## Table of work function, surface energy and mean nearest-neighbour distance for films that contain silicon

Below are work function, surface energy and mean nearest-neighbour distance for 17 films that contain silicon. Every value is a calculated result. The calculations used PBE and were run in the unnamed plane-wave code.

| crystal | crystal structure | film | work function (eV) | surface energy (J/m²) | mean nearest-neighbour distance (Å) |
|---|---|---|---|---|---|
| BaSi2(11-20) | CdI2 type | 6.1 Å | 3.1 | 0.5 | 2.77 |
| SrSi2(001) | P4_132 | 9.8 Å | 3.6 | 0.8 | 2.65 |
| CaZrSi2(010) | Amm2 | 8.2 Å | 3.6 | 1.5 | 2.64 |
| CaSi2(11-20) | R-3m | 9.7 Å | 3.6 | 0.9 | 2.55 |
| Y2AlSi2(100) | Immm | 8.2 Å | 3.7 | 1.4 | 2.68 |
| ZrTiSi2(100) | Pmn2_1 | 7.5 Å | 3.7 | 1.8 | 2.51 |
| NiPdSi2(010) | Pmc2_1 | 11.9 Å | 4.3 | 1.7 | 2.35 |
| Si2GeSn(110) | P4/mmm | 8.2 Å | 4.4 | 0.4 | 2.62 |
| MoSiGe(100) | Pmn2_1 | 5.1 Å | 4.6 | 1.9 | 2.52 |
| NiPdSiGe(100) | Pmn2_1 | 10.0 Å | 4.6 | 1.2 | 2.36 |
| CoIrSi2(001) | P2_1 | 13.9 Å | 4.6 | 1.5 | 2.36 |
| TiPtSi(010) | Pnma | 7.6 Å | 4.6 | 2.2 | 2.47 |
| Pt2SiGe(100) | Pmma | 5.0 Å | 4.7 | 0.6 | 2.46 |
| NiSi(100) | Pnma | 13.0 Å | 4.9 | 2.1 | 2.29 |
| ZnSiSb2(11-20) | R3m | 6.4 Å | 4.9 | 0.3 | 2.58 |
| NiPtSi(11-20) | P3m1 | 5.8 Å | 4.9 | 1.7 | 2.32 |
| IrSi(100) | Pnma | 11.1 Å | 4.9 | 2.5 | 2.39 |

Sorting by mean nearest-neighbour distance gives a rough picture of the work function. Crystals with a larger mean nearest-neighbour distance mostly have a smaller work function. Compare ZnSiSb2(11-20) with NiPdSi2(010). The mean nearest-neighbour distance is 2.58 Å for ZnSiSb2(11-20) and 2.35 Å for NiPdSi2(010), so it is larger for ZnSiSb2(11-20). The work function is 4.9 eV for ZnSiSb2(11-20) and 4.3 eV for NiPdSi2(010), which is larger for ZnSiSb2(11-20).